## How crystals that contain silicon compare in density of states near the Fermi level and density

For 7 crystals that contain silicon, we calculated the density of states near the Fermi level and density. The calculations used LDA and were carried out in VASP. The mean atomic mass comes from the formula alone, not from the calculations.

| crystal | structure | DOS within 0.2 eV of the Fermi level (states/eV per atom) | mean atomic mass (u) | density (g/cm³) |
|---|---|---|---|---|
| NbSiO4 | Cmmm | 0.2 | 30.83 | 5.407 |
| MoSiC2 | P6_3mc | 0.4 | 37.01 | 5.420 |
| Nb2VSi5Ge | I4mm | 0.3 | 49.98 | 5.921 |
| TiTaSi4 | F222 | 0.2 | 56.86 | 6.806 |
| ZrPtSi2 | Pmn2_1 | 0.3 | 85.62 | 9.305 |
| HfTa3Si4 | Pmm2 | 0.4 | 104.21 | 10.966 |
| HfIrSi | P-62m | 0.5 | 132.93 | 14.496 |

Every crystal holds the same place in the density ranking as in the mean atomic mass ranking.

A known trait of LDA is slightly too small volumes. The densities it gives are correspondingly a bit too high.